Worked example: Poisson's ratio, longitudinal speed of sound and estimated Vickers hardness of crystals that contain antimony

The values in the table are not measured but calculated: Poisson's ratio, longitudinal speed of sound and estimated Vickers hardness for 18 crystals that contain antimony, obtained with PET-MAD-S 1.6 in UPET.

| crystal | Poisson's ratio | longitudinal speed of sound (km/s) | estimated Vickers hardness (GPa) |
|---|---|---|---|
| B3SbAsP (P3m1) | 0.1804 | 7.491 | 16.51 |
| Ga4SbAs3 (P-43m) | 0.2350 | 4.539 | 5.76 |
| Al2Ga2SbAs3 (Amm2) | 0.2589 | 4.926 | 5.47 |
| Ga2In2SbP3 (Fmm2) | 0.2659 | 4.737 | 5.27 |
| Al5Ga3Sb4As4 (Pm) | 0.2601 | 4.762 | 5.00 |
| Ga2In2SbP3 (Pm) | 0.2758 | 4.627 | 4.88 |
| Al2Ga2Sb3As (R3m) | 0.2581 | 4.503 | 4.77 |
| Al3InSb2P2 (Pmm2) | 0.2779 | 5.043 | 4.74 |
| Ga5InSb4As2 (P3m1) | 0.2535 | 4.120 | 4.63 |
| Al2InSbP2 (P3m1) | 0.2950 | 5.160 | 4.56 |
| Al4Sb3As (R3m) | 0.2679 | 4.801 | 4.51 |
| In3SbP2 (C222_1) | 0.2941 | 4.240 | 4.07 |
| Al2GaSb3 (P3m1) | 0.2753 | 4.315 | 4.02 |
| In5SbAsP3 (R3m) | 0.3044 | 4.245 | 3.93 |
| Ga2In2Sb3P (R3m) | 0.2841 | 3.852 | 3.60 |
| In8SbAs6P (Cm) | 0.3108 | 3.967 | 3.57 |
| GaInSb2 (F-43m) | 0.2717 | 3.688 | 3.57 |
| Al2GaIn5Sb8 (Imm2) | 0.2886 | 3.742 | 3.33 |

If we order the crystals by estimated Vickers hardness, the longitudinal speed of sound mostly increases along the list as well. Check Ga4SbAs3 and Al2InSbP2 for yourself. Ga4SbAs3 has the higher estimated Vickers hardness (5.76 GPa, against 4.56 GPa for Al2InSbP2), yet its longitudinal speed of sound (4.539 km/s) is lower than that of Al2InSbP2 (5.160 km/s). Looking down the estimated Vickers hardness column, the largest value belongs to B3SbAsP (16.51 GPa) and the smallest to Al2GaIn5Sb8 (3.33 GPa).

Keep in mind that these calculations cannot show whether every crystal listed can actually be made, and some are known only on paper.